Tin-doped crystals: distance to the site's neighbours, substitution energy and change in volume per atom

We calculated the distance to the site's neighbours, substitution energy and change in volume per atom of 11 tin-doped crystals with PBE+D3(BJ), using the unnamed code, and collect the values below.

```
crystal      crystal structure                                                                defect  mean distance to neighbours (Å)  substitution energy (eV)  change in volume (%)
SiS2                      Ibam                                            Sn-doped, cell of 48 atoms                           2.4003                      1.39                   1.3
Ga3InSe3S                 P3m1                                            Sn-doped, cell of 32 atoms                           2.6924                      0.98                   0.5
GaIn2Se3                    P1                                            Sn-doped, cell of 36 atoms                           2.7480                      1.24                   1.4
InSe                       R3m                                            Sn-doped, cell of 28 atoms                           2.7885                      1.06                   0.7
WTeSe                   P6_3mc  Sn-doped, −1.5% biaxial strain in the (0001) plane, cell of 24 atoms                           2.8135                      3.42                   1.7
ZrHf2Te3Se3               P3m1                                            Sn-doped, cell of 36 atoms                           2.8477                      2.89                   1.7
NbW3Te8                     Pm                                            Sn-doped, cell of 48 atoms                           2.9679                      2.81                   1.3
BiSbTe2Se                   P1                                            Sn-doped, cell of 30 atoms                           2.9921                      0.09                  −1.2
Bi3SbTe3Se3                 Cm                                            Sn-doped, cell of 30 atoms                           3.0204                      0.12                  −0.8
Bi8TeSe3                  P3m1                                            Sn-doped, cell of 48 atoms                           3.2014                      0.24                  −0.6
PdBi2                   I4/mmm   Sn-doped, −1.2% biaxial strain in the (001) plane, cell of 27 atoms                           3.3188                     −0.21                  −0.6
```

As the change in volume per atom grows, the substitution energy tends to grow with it, though not in every case. An exception appears between Sn-doped GaIn2Se3 (change in volume per atom 1.4 %, substitution energy 1.24 eV) and Sn-doped NbW3Te8 (change in volume per atom 1.3 %, substitution energy 2.81 eV). The change in volume per atom is larger for Sn-doped GaIn2Se3, but its substitution energy is lower. Among the 4 crystals that contain bismuth, the substitution energy averages 0.06 eV. Outside this group the average is 1.97 eV. Sn-doped WTeSe reaches the highest substitution energy in the table (3.42 eV), while Sn-doped PdBi2 has the lowest (−0.21 eV).

Each defect is neutral, and its energy assumes atoms are exchanged with the pure elements.